**Computed density of states near the Fermi level, volume per atom and lattice parameter c of selected crystals of space group Pmc2_1 that contain nickel**

This table contains 9 crystals of space group Pmc2_1 that contain nickel together with their density of states near the Fermi level, volume per atom and lattice parameter c, each calculated with PBE as implemented in GPAW.

<table>
<tr><th>crystal</th><th>DOS within 0.2 eV of the Fermi level (states/eV per atom)</th><th>volume per atom (Å³)</th><th>c (Å)</th></tr>
<tr><td>YHfCoNi</td><td>0.77</td><td>17.87</td><td>6.582</td></tr>
<tr><td>HfNiGe2</td><td>0.55</td><td>16.56</td><td>6.286</td></tr>
<tr><td>CoNiGe2</td><td>0.36</td><td>13.50</td><td>5.307</td></tr>
<tr><td>CoNiSiGe</td><td>0.36</td><td>12.76</td><td>5.287</td></tr>
<tr><td>CoNiSi2</td><td>0.34</td><td>12.03</td><td>5.248</td></tr>
<tr><td>NiPtGe2</td><td>0.28</td><td>15.26</td><td>5.606</td></tr>
<tr><td>NiPtSiGe</td><td>0.28</td><td>14.59</td><td>5.484</td></tr>
<tr><td>NiPdSi2</td><td>0.26</td><td>13.67</td><td>5.415</td></tr>
<tr><td>NiPtSi2</td><td>0.25</td><td>13.81</td><td>5.415</td></tr>
</table>

For most pairs of crystals in the table, the one with the larger volume per atom also has the larger lattice parameter c. Averaged over the 5 crystals that contain silicon, the lattice parameter c is 5.370 Å, while the other crystals give a mean of 5.945 Å. YHfCoNi has the largest lattice parameter c of all entries, 6.582 Å, while CoNiSi2 has the smallest lattice parameter c, 5.248 Å.